# Computed density, minimum optical phonon frequency and mean nearest-neighbour distance for crystals that contain nitrogen

The following table gives density, minimum optical phonon frequency and mean nearest-neighbour distance for 9 crystals that contain nitrogen. The values were obtained from PET-OMAD-S calculations performed with UPET 0.3.1. Mean atomic mass is included as a quantity fixed by the formula, independent of the calculations.

| crystal | density (g/cm³) | min. optical phonon at Γ (cm⁻¹) | mean atomic mass (u) | mean nearest-neighbour distance (Å) |
|---|---|---|---|---|
| Ta3VN4 (P-6m2) | 13.314 | 95 | 81 | 2.166 |
| Zr3Hf2TiN6 (P3m1) | 9.382 | 78 | 64 | 2.223 |
| ZrNb2Mo3N6 (P3m1) | 8.622 | 85 | 54 | 2.184 |
| GaAuNCl (R3m) | 8.614 | −84 | 79 | 2.316 |
| Y3GaIn2N6 (P4mm) | 6.863 | −223 | 54 | 2.223 |
| Cd2SiGeN4 (P2_1) | 6.376 | 89 | 48 | 1.898 |
| InBN2 (Cm) | 6.304 | 85 | 38 | 1.729 |
| GaInBN3 (P3m1) | 6.059 | 79 | 40 | 1.784 |
| Sr6BiAsN2 (Fm-3m) | 5.221 | −34 | 84 | 2.765 |

The highest minimum optical phonon frequency in the table belongs to Ta3VN4 (95 cm⁻¹). The lowest belongs to Y3GaIn2N6 (−223 cm⁻¹). As a rule, though not without exception, the crystals with a larger mean nearest-neighbour distance show a lower minimum optical phonon frequency. The tendency does not hold for Ta3VN4 and InBN2. Although Ta3VN4 has a larger mean nearest-neighbour distance (2.166 Å, against 1.729 Å for InBN2), its minimum optical phonon frequency of 95 cm⁻¹ is higher than the 85 cm⁻¹ of InBN2. The comparison of Sr6BiAsN2 with Y3GaIn2N6 yields a further exception. Of the two, Sr6BiAsN2 has the larger mean nearest-neighbour distance, 2.765 Å as opposed to 2.223 Å. Its minimum optical phonon frequency, however, is higher: −34 cm⁻¹ for Sr6BiAsN2 against −223 cm⁻¹ for Y3GaIn2N6. ZrNb2Mo3N6 (mean nearest-neighbour distance 2.184 Å, minimum optical phonon frequency 85 cm⁻¹) and Y3GaIn2N6 (mean nearest-neighbour distance 2.223 Å, minimum optical phonon frequency −223 cm⁻¹) are nearly matched in the first property and distinct in the second. In the table of phonon frequencies, a negative value denotes an imaginary frequency. Its presence indicates that the structure is not stable in this form.